# Lattice parameter c, minimum direct gap, density and mean nearest-neighbour distance of crystals with the rutile structure that contain fluorine: calculated values

The table below lists the lattice parameter c, minimum direct gap, density and mean nearest-neighbour distance of 6 crystals with the rutile structure that contain fluorine, as they were calculated with PBE+U in VASP.

```
crystal	c (Å)	minimum direct gap (eV)	density (g/cm³)	mean nearest-neighbour distance (Å)
ZnF2	3.114	4.626	4.93	2.03
CaF2	3.581	6.763	2.65	2.27
CoF2	3.203	3.421	4.45	2.04
MnF2	3.336	3.686	3.77	2.13
CdF2	3.565	2.882	5.16	2.26
MgF2	3.084	6.850	3.06	2.01
```

Among the crystals of the table, CaF2 had the largest lattice parameter c, at 3.581 Å, and MgF2 the smallest, at 3.084 Å. Without exception, the crystals fell in the same order whether they were ranked by the lattice parameter c or by the mean nearest-neighbour distance.